The ionisation energy and electron affinity of 13 films with (110) faces were calculated with PBEsol in VASP, and the results are collected in the following table.

```
crystal       crystal structure              film  ionisation energy (eV)  electron affinity (eV)
SnO2(110)                rutile            10.1 Å                   7.306                    6.53
WSiO4(110)               I4_1md             4.3 Å                   5.744                    5.11
VCrO4(110)                 Cmcm             9.2 Å                   4.881                    4.71
Ge(110)                 diamond  16.1 Å, H-capped                   4.246                    3.84
MgWO4(110)             I4_1/amd             4.8 Å                   7.399                    3.83
ScPO4(110)             I4_1/amd             4.7 Å                   7.861                    3.66
ScNiSb(110)        half-Heusler             4.3 Å                   3.891                    3.49
Mg2CdO3(110)             I4/mmm             4.4 Å                   4.652                    3.25
KInS2(110)                I-42d             7.6 Å                   5.041                    2.90
SnC(110)            zinc blende   8.9 Å, H-capped                   4.500                    2.77
Cs2NiO2(110)             I4/mmm             6.2 Å                   3.538                    2.40
RbI(110)              CsCl type            18.5 Å                   4.972                    1.77
Rb2SiF6(110)              Fm-3m             8.9 Å                   8.105                    1.46
```

In this set of crystals, knowing the ionisation energy tells us little about the electron affinity. A similar ionisation energy does not guarantee a similar electron affinity. For VCrO4(110) and RbI(110) the ionisation energy is 4.881 eV and 4.972 eV, but the electron affinity is 4.71 eV and 1.77 eV. The electron affinity is largest for SnO2(110), at 6.53 eV, and smallest for Rb2SiF6(110), at 1.46 eV. Taking the 7 crystals that contain oxygen as one group, we find a mean electron affinity of 4.21 eV, and for all other crystals 2.71 eV.